Here are 13 films with (010) faces with their band gap and electron affinity. The values come from LDA calculations run in VASP 6.6.1. The geometries used here were relaxed with PBE first.

| crystal | crystal structure | film | band gap (eV) | electron affinity (eV) |
|---|---|---|---|---|
| SiGeO4(010) | Cmmm | 6.2 Å | 2.23 | 6.077 |
| HfTiO4(010) | P2_1/c | 9.5 Å | 2.83 | 5.063 |
| TiO2(010) | Pnma | 7.5 Å | 3.11 | 4.917 |
| ScInS3(010) | Cm | 5.7 Å | 1.18 | 4.881 |
| GaInN2(010) | Pmc2_1 | 5.9 Å | 0.84 | 4.669 |
| InAlN2(010) | Pmc2_1 | 17.4 Å | 0.88 | 4.552 |
| Zn2CdSe2S(010) | Cm | 6.1 Å | 1.68 | 4.309 |
| Ge2TeS(010) | Cm | 8.1 Å | 0.88 | 4.286 |
| Ge2SnTe3(010) | Cm | 4.3 Å | 0.58 | 4.282 |
| Si4GeSn(010) | Imm2 | 4.0 Å, H-capped | 1.45 | 3.491 |
| YSc3In3Bi2N9(010) | – | 7 Å, Bi at the surface | 0.59 | 3.450 |
| MgSn2O3(010) | P2_1/m | 4.0 Å | 2.35 | 2.754 |
| ZrO2(010) | P2_1/c | 5.2 Å | 2.26 | 1.962 |

Sorting by band gap tells little about electron affinity. The two look unrelated in this set. With band gap values of 2.23 eV and 2.26 eV, SiGeO4(010) and ZrO2(010) are almost level. Their electron affinity is not, at 6.077 eV for SiGeO4(010) and 1.962 eV for ZrO2(010).